## Calculated values of maximum shift of a host atom and outward shift of the neighbours for germanium vacancies

For 17 germanium vacancies, I calculated the maximum shift of a host atom and outward shift of the neighbours with r2SCAN as implemented in the unnamed code. The results are collected in the following table.

| crystal | crystal structure | defect | max. shift of a host atom (Å) | mean outward shift of neighbours (Å) |
|---|---|---|---|---|
| Si5GeC4 | I-4 | Ge vacancy, cell of 39 atoms | 0.3 | -0.24 |
| Ti3Co3SiGe2 | P-6 | Ge vacancy (next to 6 Co and 3 Ti), cell of 26 atoms | 0.6 | -0.22 |
| LaCu2Ge2 | I4/mmm | Ge vacancy, cell of 24 atoms | 0.2 | -0.12 |
| NiRuSiGe | P2_1 | Ge vacancy, cell of 31 atoms | 0.2 | -0.06 |
| TiSiGe | Fdd2 | Ge vacancy, cell of 35 atoms | 0.2 | -0.05 |
| SiGe2Sn | Pm | Ge vacancy (site 1 of 6), cell of 23 atoms | 2.4 | -0.54 |
| GeO2 | P4_2/mnm | Ge vacancy, cell of 47 atoms | 0.1 | 0.08 |
| Si2Ge3Sn | Cm | Ge vacancy (site 4 of 4), cell of 35 atoms | 0.1 | -0.02 |
| TiGeO4 | Cmmm | Ge vacancy, cell of 23 atoms | 0.5 | 0.21 |
| Si3Ge | P3m1 | Ge vacancy (site 3 of 4), cell of 47 atoms | 1.9 | -0.58 |
| SiGe | R-3m | Ge vacancy, cell of 63 atoms | 0.2 | -0.19 |
| Ti6Ni16Ge7 | Fm-3m | Ge vacancy (site 2 of 2), cell of 28 atoms | 0.1 | -0.11 |
| RhGe | P2_13 | Ge vacancy, cell of 31 atoms | 0.2 | -0.06 |
| TiVSi2Ge2 | F222 | Ge vacancy, cell of 35 atoms | 0.3 | -0.07 |
| SiGeSn | P3m1 | Ge vacancy (next to 4 Si), cell of 23 atoms | 2.2 | -0.62 |
| MoSiGe | I4mm | Ge vacancy, cell of 26 atoms | 0.2 | -0.01 |
| Si11Ge3 | Cm | Ge vacancy (site 1 of 3), cell of 55 atoms | 0.4 | -0.29 |

Looking at the outward shifts of the neighbours and maximum shifts of a host atom together, a larger outward shift of the neighbours is mostly accompanied by a smaller maximum shift of a host atom. The tendency does not hold for the Ge vacancy in TiGeO4 and the Ge vacancy in Ti6Ni16Ge7. The outward shift of the neighbours of the Ge vacancy in TiGeO4 is larger (0.21 Å, against -0.11 Å for the Ge vacancy in Ti6Ni16Ge7). Its maximum shift of a host atom is larger (0.5 Å, against 0.1 Å).